## Volume per atom and density of crystals of space group P6_3/mmc

For 14 crystals of space group P6_3/mmc, the volume per atom and density given below were obtained from r2SCAN calculations carried out in the unnamed plane-wave code. Of the quantities in the table, the mean atomic mass alone is fixed by the formula and is not a calculated result.

| crystal | mean atomic mass (u) | volume per atom (Å³) | density (g/cm³) |
|---|---|---|---|
| Na3Sb | 47.68 | 29.13 | 2.7 |
| RbCoCl3 | 50.15 | 25.45 | 3.3 |
| AgCl | 71.66 | 25.30 | 4.7 |
| LiYTa | 92.27 | 21.18 | 7.2 |
| ZrNb2C | 72.26 | 16.40 | 7.3 |
| TiMo2N3 | 46.96 | 9.83 | 7.9 |
| Zr2RuN | 74.38 | 15.16 | 8.1 |
| CdAgN | 78.10 | 15.82 | 8.2 |
| AgSiPb | 114.38 | 21.76 | 8.7 |
| MgWN2 | 59.04 | 9.68 | 10.1 |
| Hf4SiC3 | 97.26 | 14.01 | 11.5 |
| ReC2 | 70.08 | 9.67 | 12.0 |
| HfTaN2 | 96.86 | 11.05 | 14.6 |
| Ir | 192.22 | 14.23 | 22.4 |

Na3Sb and ReC2 mark the two ends of the volume per atom range, at 29.13 Å³ and 9.67 Å³ respectively. A higher density is, for most entries, accompanied by a smaller volume per atom. This does not apply to every pair. Ir has a higher density than MgWN2 (22.4 g/cm³ and 10.1 g/cm³) and nevertheless a larger volume per atom (14.23 Å³ and 9.68 Å³). The higher density of Ir compared with MgWN2, despite its larger volume per atom, follows from its mean atomic mass of 192.22 u, against 59.04 u. Density being mean atomic mass over volume per atom, no other factor is involved. Likewise, AgSiPb combines a higher density than TiMo2N3 (8.7 g/cm³ versus 7.9 g/cm³) with a larger volume per atom (21.76 Å³ versus 9.83 Å³). The mean atomic mass is 114.38 u for AgSiPb and 46.96 u for TiMo2N3. This difference is sufficient to make AgSiPb the denser crystal even though its volume per atom is larger, as density is the ratio of the two quantities. Averaged over the 5 crystals that contain nitrogen, the volume per atom is 12.31 Å³. For the remaining crystals the mean is 19.68 Å³.